**Results for films with (10-10) faces: mean nearest-neighbour distance and surface energy**

The table lists mean nearest-neighbour distance and surface energy for 7 films with (10-10) faces. All values were calculated with PET-OMAD-S in UPET 0.3.1.

\begin{tabular}{lrrrr}
\hline
crystal & crystal structure & film & mean nearest-neighbour distance (Å) & surface energy (J/m²) \\
\hline
Hf2TiN3(10-10) & P-3m1 & 5.4 Å & 2.0223 & 2.859 \\
ZrTi2N3(10-10) & P-3m1 & 8.0 Å & 2.0190 & 2.972 \\
LiBr(10-10) & wurtzite & 10.7 Å & 2.4555 & 0.179 \\
Zr2VN3(10-10) & P-3m1 & 10.9 Å & 2.0721 & 2.469 \\
Fe(10-10) & hcp & 17.0 Å & 2.3653 & 3.260 \\
MgO(10-10) & P6\_3/mmc & 9.1 Å & 1.9898 & 1.177 \\
TaNb2C3(10-10) & P-3m1 & 8.2 Å & 2.0924 & 3.461 \\
\hline
\end{tabular}

No clear link between surface energy and mean nearest-neighbour distance appears in these data. Of these crystals, TaNb2C3(10-10) has the highest surface energy, at 3.461 J/m². LiBr(10-10) has the lowest surface energy, at 0.179 J/m².